For 14 crystals that contain boron we collect here the net spin moment per atom and formation energy, obtained from calculations with PBE in VASP. It should be kept in mind that the mean atomic mass follows from the formula alone and is not a computed result.

| crystal | net moment per atom (μB) | mean atomic mass (u) | formation energy (eV/atom) |
|---|---|---|---|
| Lu5Fe2B7 (Cmmm) | 0.0 | 75.87 | -0.128 |
| Y3Ni13B2 (P6/mmm) | 0.1 | 58.41 | -0.432 |
| Cr3FeCoMoB4 (Pm) | 0.2 | 41.00 | -0.398 |
| V9Cr3B8 (P2/m) | 0.0 | 35.05 | -0.704 |
| Lu3Cr13B2 (P6/mmm) | 0.0 | 67.92 | 0.106 |
| Ga3Ni20B6 (Fm-3m) | 0.0 | 49.93 | -0.326 |
| V11MnB6C2 (P2/m) | 0.0 | 35.21 | -0.645 |
| Ta3Ni3B (Fd-3m) | 0.0 | 104.25 | -0.308 |
| NbNiB2 (Pnma) | 0.0 | 43.30 | -0.619 |
| ScFeB4 (Pbam) | 0.0 | 24.01 | -0.672 |
| V2RhB2 (Pnnm) | 0.0 | 45.28 | -0.661 |
| Lu5Ni19B6 (P6/mmm) | 0.0 | 68.50 | -0.512 |
| Mg2FeIr5B2 (P4/mbm) | 0.0 | 108.72 | -0.419 |
| Ga2Co21B6 (Fm-3m) | 0.7 | 49.72 | -0.200 |

The formation energy spans a range from -0.704 eV/atom for V9Cr3B8 to 0.106 eV/atom for Lu3Cr13B2. There is a general tendency for the mean atomic mass to be higher where the formation energy is higher. One exception is Lu3Cr13B2: its formation energy of 0.106 eV/atom is higher than that of Mg2FeIr5B2 (-0.419 eV/atom), but its mean atomic mass, 67.92 u, is lower than the 108.72 u of Mg2FeIr5B2. The 3 crystals that contain vanadium have a mean formation energy of -0.670 eV/atom, the others one of -0.355 eV/atom.